### Single layers: calculated effective hole mass and energy above the bulk

The table that follows reports the effective hole mass and energy above the bulk of 9 single layers, each calculated with r2SCAN+D3(BJ) in VASP 6.6.1.

| crystal | hole mass (mₑ) | energy above the bulk (J/m²) |
|---|---|---|
| MnS2 | 1.7 | 0.395 |
| GaInTeSe | 3.1 | 0.258 |
| Bi2Te2Se | 0.3 | 0.309 |
| InS | 4.1 | 0.259 |
| Bi2Te3 | 0.7 | 0.317 |
| ZrNCl | 2.2 | 0.272 |
| BiClO | 0.8 | 0.423 |
| AlIn2Se3 | 3.0 | 0.246 |
| CrGeTe3 | 0.2 | 0.329 |

As a rule, though not without exceptions, a higher energy above the bulk goes along with a smaller effective hole mass in this set. Compare MnS2 with Bi2Te2Se. The energy above the bulk is higher for MnS2 (0.395 J/m² against 0.309 J/m²), but the effective hole mass of MnS2 is larger (1.7 mₑ against 0.3 mₑ).

The comparison of InS with AlIn2Se3 departs from the tendency as well, since InS has the higher energy above the bulk, 0.259 J/m² compared with 0.246 J/m², while its effective hole mass is larger, at 4.1 mₑ against 3.0 mₑ. The highest energy above the bulk in the table belongs to BiClO (0.423 J/m²), and the lowest belongs to AlIn2Se3 (0.246 J/m²).